**Calculated band gaps of crystals of space group Imm2**

Using VASP at the PBEsol+U level, the band gaps were obtained for 7 crystals of space group Imm2. They are listed below. Structural relaxation had been carried out beforehand with r2SCAN. The mean atomic mass is not a calculated result. It follows from the formula.

| crystal | band gap (eV) | mean atomic mass (u) |
|---|---|---|
| TiSiO4 | 4.228 | 23.32 |
| ZnCdHgTe3 | 0.215 | 126.86 |
| SiCO4 | 5.519 | 17.35 |
| HfSiO4 | 4.906 | 45.10 |
| Cu2GeTeS2 | 0.493 | 65.24 |
| SnSiO4 | 2.866 | 35.13 |
| SiGeO4 | 4.236 | 27.45 |

There is a general tendency for the band gap to decrease as the mean atomic mass increases. HfSiO4 and TiSiO4 go against this: HfSiO4 has the higher mean atomic mass (45.10 u against 23.32 u), yet its band gap is larger (4.906 eV against 4.228 eV). Of all the entries, SiCO4 has the largest band gap, at 5.519 eV. The smallest is that of ZnCdHgTe3, at 0.215 eV.